# Distance to the site's neighbours and maximum atomic spin moment of titanium-doped crystals

The table below lists the distance to the site's neighbours and maximum atomic spin moment of 8 titanium-doped crystals, all calculated with r2SCAN in VASP.

| crystal | crystal structure | defect | mean distance to neighbours (Å) | max. spin moment of an atom (μB) |
|---|---|---|---|---|
| KLiNb2O6 | C2 | Ti-doped, cell of 30 atoms | 1.95 | 0.43 |
| AlInAs2 | Cm | Ti-doped, cell of 24 atoms | 2.51 | 0.83 |
| Si3Bi2O9 | P6_3/m | Ti-doped, cell of 28 atoms | 1.91 | 0.84 |
| Al6SbAs5 | P3m1 | Ti-doped, cell of 48 atoms | 2.52 | 0.85 |
| InCl3 | – | Ti-doped, sheet, cell of 32 atoms | 2.44 | 0.87 |
| AlNi | CsCl type | Ti-doped, cell of 32 atoms | 2.61 | 1.02 |
| ScTe | NiAs type | Ti-doped, cell of 36 atoms | 2.92 | 1.53 |
| Cr2CdSe4 | spinel | Ti-doped, cell of 28 atoms | 2.61 | 3.21 |

Ti-doped Cr2CdSe4 shows the largest maximum atomic spin moment in this set, 3.21 μB, and Ti-doped KLiNb2O6 the smallest, 0.43 μB. As a rule of thumb for this table, a larger maximum atomic spin moment goes along with a larger distance to the site's neighbours, though not in every case. The tendency does not hold for Ti-doped Si3Bi2O9 and Ti-doped KLiNb2O6. Although the maximum atomic spin moment of Ti-doped Si3Bi2O9 is larger (0.84 μB against 0.43 μB), its distance to the site's neighbours is smaller than that of Ti-doped KLiNb2O6 (1.91 Å against 1.95 Å).